The table below gives the maximum shift of a host atom, defect formation energy and outward shift of the neighbours of 10 point defects in crystals that contain oxygen, all calculated with SevenNet-0 in SevenNet.

| crystal | crystal structure | defect | max. shift of a host atom (Å) | defect formation energy (eV) | mean outward shift of neighbours (Å) |
|---|---|---|---|---|---|
| TiIrO4 | Pmmm | Ir vacancy (site 2 of 2), cell of 23 atoms | 0.24 | 3.0 | 0.17 |
| SrSc2O4 | Cmcm | O vacancy (next to 4 Sc), cell of 41 atoms | 0.15 | 7.2 | 0.14 |
| TaSbO5 | C2/m | Ta vacancy, cell of 27 atoms | 0.50 | 16.4 | 0.10 |
| LaAlO3 | Imma | O vacancy (site 2 of 2), cell of 39 atoms | 0.12 | 7.1 | 0.07 |
| MgGeO3 | R32 | Ge-on-Mg antisite, cell of 40 atoms | 0.16 | 5.0 | 0.07 |
| NaAlO2 | R-3m | Na vacancy, +1.2% biaxial strain in the (0001) plane, cell of 27 atoms | 0.10 | 2.7 | 0.05 |
| ZrHf3O8 | I-42m | O vacancy (next to 2 Hf), cell of 23 atoms | 0.29 | 6.7 | 0.00 |
| MgZnCdO3 | Cmc2_1 | O vacancy (next to 1 Cd, 1 Mg and 2 Zn), cell of 23 atoms | 0.80 | 4.2 | -0.03 |
| SiGeSn2O8 | Cmm2 | O vacancy (site 4 of 4), cell of 23 atoms | 0.27 | 3.8 | -0.03 |
| Mg4SiSnO8 | F-43m | O vacancy (next to 1 Si), cell of 27 atoms | 0.17 | 6.4 | -0.05 |

The outward shift of the neighbours ranges from -0.05 Å for the O vacancy in Mg4SiSnO8 up to 0.17 Å for the Ir vacancy in TiIrO4. The maximum shift of a host atom does not follow the outward shift of the neighbours in any clear way in this set. Averaged over the 3 crystals that contain magnesium, the outward shift of the neighbours is 0.00 Å. For the others it is 0.07 Å. All defects here are neutral, with energies given for exchange of atoms with the pure elements.